Crystals of two elements: maximum atomic spin moment and mean nearest-neighbour distance

The maximum atomic spin moment and mean nearest-neighbour distance of 8 crystals of two elements were calculated with PBE+U in the unnamed plane-wave code and are tabulated below.

| crystal | structure | max. spin moment of an atom (μB) | mean nearest-neighbour distance (Å) |
|---|---|---|---|
| GdCd | CsCl type | 7.4 | 3.28 |
| FeO | rock salt | 3.6 | 2.17 |
| FeF2 | rutile | 3.4 | 2.03 |
| NdTe | rock salt | 3.1 | 3.18 |
| NdSe | rock salt | 3.1 | 2.99 |
| NdS | rock salt | 3.0 | 2.87 |
| CoO | rock salt | 2.4 | 2.14 |
| TmMg3 | Cu3Au type | 1.0 | 3.36 |

FeF2 has the smallest mean nearest-neighbour distance (2.03 Å), and TmMg3 the largest (3.36 Å). Across the table, maximum atomic spin moment does not follow mean nearest-neighbour distance in any evident way. Along NdS 2.87 Å, NdSe 2.99 Å, NdTe 3.18 Å, with one element descending its group, the mean nearest-neighbour distance grows at every step.